The table below lists the mean nearest-neighbour distance, band gap and formation energy of 12 crystals of space group Pmn2_1, all of which I calculated with SCAN in VASP 6.6.1.

| crystal | mean nearest-neighbour distance (Å) | band gap (eV) | formation energy (eV/atom) |
|---|---|---|---|
| In2AsP | 2.57 | 0.44 | -0.3177 |
| AuPdGe2 | 2.55 | 0.00 | -0.2598 |
| Al2SbAs | 2.51 | 1.05 | -0.3790 |
| AuIrGe2 | 2.46 | 0.00 | -0.1643 |
| AlInAsP | 2.43 | 1.70 | -0.4850 |
| Al2AsP | 2.39 | 2.02 | -0.6634 |
| SiSnPbC | 2.30 | 0.00 | 0.2576 |
| NbSiSnC | 2.20 | 0.00 | 0.1886 |
| TaNbO5 | 1.86 | 2.70 | -3.0246 |
| SnSiO4 | 1.85 | 2.81 | -2.2981 |
| TiSiO4 | 1.82 | 2.00 | -3.1209 |
| TaVO5 | 1.78 | 1.94 | -2.7822 |

No crystal here exceeds the formation energy of SiSnPbC, which is 0.2576 eV/atom, and none falls below that of TiSiO4, which is -3.1209 eV/atom. Where one crystal has a higher formation energy than another, its band gap is usually smaller. The band gap of SnSiO4 is larger than that of TiSiO4 (2.81 eV against 2.00 eV), even though SnSiO4 has the higher formation energy (-2.2981 eV/atom against -3.1209 eV/atom). The 4 crystals that contain oxygen have a mean formation energy of -2.8064 eV/atom. The others average -0.2279 eV/atom.